Results for crystals that contain zirconium: volume per atom and formation energy

Listed below are the volume per atom and formation energy of 13 crystals that contain zirconium, as calculated with PBEsol using GPAW 26.7.0.

```json
[
  {"crystal": "Zr7HfN8", "structure": "C2/m", "volume per atom (Å³)": 11.7, "formation energy (eV/atom)": -1.96},
  {"crystal": "Zr4CN3", "structure": "I4/mmm", "volume per atom (Å³)": 12.0, "formation energy (eV/atom)": -1.74},
  {"crystal": "Sr2ZrTiO6", "structure": "I4/m", "volume per atom (Å³)": 12.7, "formation energy (eV/atom)": -3.30},
  {"crystal": "ZrTi3Si8", "structure": "Amm2", "volume per atom (Å³)": 14.6, "formation energy (eV/atom)": -0.67},
  {"crystal": "Zr3Cu2Pd2Si2", "structure": "Amm2", "volume per atom (Å³)": 15.8, "formation energy (eV/atom)": -0.78},
  {"crystal": "Zr2CuPt", "structure": "P4/mmm", "volume per atom (Å³)": 17.4, "formation energy (eV/atom)": -0.55},
  {"crystal": "ZrAuSiAs", "structure": "P4/nmm", "volume per atom (Å³)": 17.6, "formation energy (eV/atom)": -0.56},
  {"crystal": "Zr2SiAs", "structure": "Pmn2_1", "volume per atom (Å³)": 17.9, "formation energy (eV/atom)": -0.95},
  {"crystal": "Zr6ZnCo", "structure": "Pm-3", "volume per atom (Å³)": 19.2, "formation energy (eV/atom)": -0.06},
  {"crystal": "ZrSi5Ge6", "structure": "Cm", "volume per atom (Å³)": 20.8, "formation energy (eV/atom)": 0.08},
  {"crystal": "Zr2Ge2SnC", "structure": "I-4m2", "volume per atom (Å³)": 23.2, "formation energy (eV/atom)": 0.03},
  {"crystal": "MgZrBi2", "structure": "R-3m", "volume per atom (Å³)": 26.8, "formation energy (eV/atom)": -0.21},
  {"crystal": "BaLu2Zr", "structure": "P-6m2", "volume per atom (Å³)": 29.9, "formation energy (eV/atom)": 0.22}
]
```

- Where the volume per atom is larger, the formation energy is mostly higher too.
- One deviation from the trend is found when Zr2SiAs is compared with ZrTi3Si8: with a larger volume per atom (17.9 Å³ against 14.6 Å³), Zr2SiAs nevertheless has a formation energy that is lower (-0.95 eV/atom against -0.67 eV/atom).
- With 0.22 eV/atom, BaLu2Zr has the highest formation energy of all crystals in the table, whereas the formation energy of Sr2ZrTiO6 is lowest, at -3.30 eV/atom.

The calculations do not establish that each of these crystals can be made, and several are known only as hypothetical structures.